### Films that contain oxygen: electron affinity, band gap and ionisation energy

For 11 films that contain oxygen, the electron affinity, band gap and ionisation energy were calculated with LDA using CP2K 2026.2. The results are collected in the following table. The underlying structures are those obtained from an earlier relaxation with r2SCAN.

```
crystal        crystal structure    film  electron affinity (eV)  band gap (eV)  ionisation energy (eV)
ScInO3(0001)                 R-3   9.6 Å                   3.887           2.82                     6.7
ZnO(110)             zinc blende   8.1 Å                   5.055           1.21                     6.3
LaSO(110)                   Cmce   8.0 Å                   2.053           1.79                     3.8
In2O3(010)                  Pbcn  11.1 Å                   6.511           0.27                     6.8
LaVO4(110)              I4_1/amd   5.3 Å                   4.133           3.21                     7.3
TiGeO4(100)              P-42_1m   9.1 Å                   6.218           1.88                     8.1
NaIO4(001)                I4_1/a  11.4 Å                   5.964           2.40                     8.4
La2SO2(10-11)              P-3m1   9.3 Å                   2.275           2.75                     5.0
ZnSnO3(0001)                 R-3   9.4 Å                   5.278           1.96                     7.2
CdHClO(11-20)             P6_3mc   5.5 Å                   4.796           2.73                     7.5
MnSeO3(100)                 Pnma   6.0 Å                   4.441           1.05                     5.5
```

Ordering the crystals by electron affinity shows that the ionisation energy mostly follows. Those with a larger electron affinity usually have a higher ionisation energy. The trend does not hold for all pairs. The electron affinity of ZnO(110) is larger than that of LaVO4(110) (5.055 eV against 4.133 eV), but its ionisation energy is lower (6.3 eV against 7.3 eV).